## Platinum-doped crystals: substitution energy, change in volume per atom and distance to the site's neighbours

The following table gives substitution energy, change in volume per atom and distance to the site's neighbours for 11 platinum-doped crystals. Each value is a calculated one. The method is PBEsol, and the program is VASP.

```
crystal,crystal structure,defect,substitution energy (eV),change in volume (%),mean distance to neighbours (Å)
La2FeCoSi2,P-4m2,"Pt-doped, cell of 24 atoms",-0.772,1.13,2.43
Mg5Au,R32,"Pt-doped, cell of 24 atoms",-0.485,-1.30,2.97
CoIrSi4,P4/mmm,"Pt-doped, cell of 24 atoms",-0.085,0.59,2.49
IrRu,R-3m,"Pt-doped, cell of 32 atoms",-0.046,0.33,2.71
Cd3Pd,Cu3Au type,"Pt-doped, cell of 32 atoms",0.182,0.08,2.95
NiSi,P2_13,"Pt-doped, cell of 32 atoms",0.421,1.94,2.50
InAgS2,I-42d,"Pt-doped, cell of 32 atoms",1.410,-0.79,2.36
MgCr2O4,I4_1/amd,"Pt-doped, cell of 28 atoms",5.319,2.33,2.11
ZnO,zinc blende,"Pt-doped, cell of 32 atoms",5.516,1.65,2.16
Na2SO4,Fddd,"Pt-doped, cell of 28 atoms",6.372,0.51,2.53
Al2O3,R-3c,"Pt-doped, cell of 40 atoms",9.051,2.59,2.08
```

In this table, the change in volume per atom of Pt-doped Al2O3 is the largest, at 2.59 %. That of Pt-doped Mg5Au is the smallest, at -1.30 %. The change in volume per atom tends to fall as the distance to the site's neighbours rises. When the distance to the site's neighbours is larger, the change in volume per atom is mostly smaller. Pt-doped NiSi and Pt-doped InAgS2 go against this trend. Pt-doped NiSi has the larger distance to the site's neighbours of the two, 2.50 Å against 2.36 Å. Yet its change in volume per atom is larger: 1.94 % against -0.79 %. The mean change in volume per atom is 1.77 % for the 4 crystals that contain oxygen. It is 0.28 % for the remaining ones.

The defects are neutral. Their energies are for atoms exchanged with the pure elements.